Crystals of space group I-42d: transverse speed of sound, shear modulus and longitudinal speed of sound

The transverse speed of sound, shear modulus and longitudinal speed of sound in this table came from PET-OMat-S calculations run in UPET, one for each of the 13 crystals of space group I-42d.

```
crystal  transverse speed of sound (km/s)  shear modulus (GPa)  longitudinal speed of sound (km/s)
LiInTe2                             1.388                  8.8                                 2.7
LiAlTe2                             1.848                 13.4                                 3.4
LiGaTe2                             1.790                 14.3                                 3.2
MgHfAs2                             1.662                 14.5                                 3.7
KNiO2                               2.169                 16.6                                 4.6
AlGaBi2                             1.816                 20.9                                 3.2
CdPbP2                              1.928                 21.1                                 3.7
MgGeP2                              3.376                 33.3                                 6.1
Ga2SiS                              3.191                 37.8                                 5.4
ZnSiAs2                             3.125                 44.3                                 5.3
BeSiAs2                             3.709                 55.1                                 6.1
LaY3Al8                             3.666                 55.2                                 6.0
ZnGeN2                              4.016                 94.9                                 7.0
```

- The highest transverse speed of sound in the table belonged to ZnGeN2 (4.016 km/s), and the lowest transverse speed of sound belonged to LiInTe2 (1.388 km/s).
- On the whole, longitudinal speed of sound and transverse speed of sound moved together here. Where the longitudinal speed of sound was higher, the transverse speed of sound was mostly higher.
- An exception we marked was MgHfAs2. Its longitudinal speed of sound of 3.7 km/s was higher than the 3.2 km/s of AlGaBi2, but its transverse speed of sound of 1.662 km/s came out lower than the 1.816 km/s of AlGaBi2.
- When we split the table, the 3 crystals that contain lithium averaged a transverse speed of sound of 1.675 km/s and the rest one of 2.866 km/s.
- In the series LiAlTe2 1.848 km/s, LiGaTe2 1.790 km/s, LiInTe2 1.388 km/s, where only one element changed down a group, the transverse speed of sound went down each time.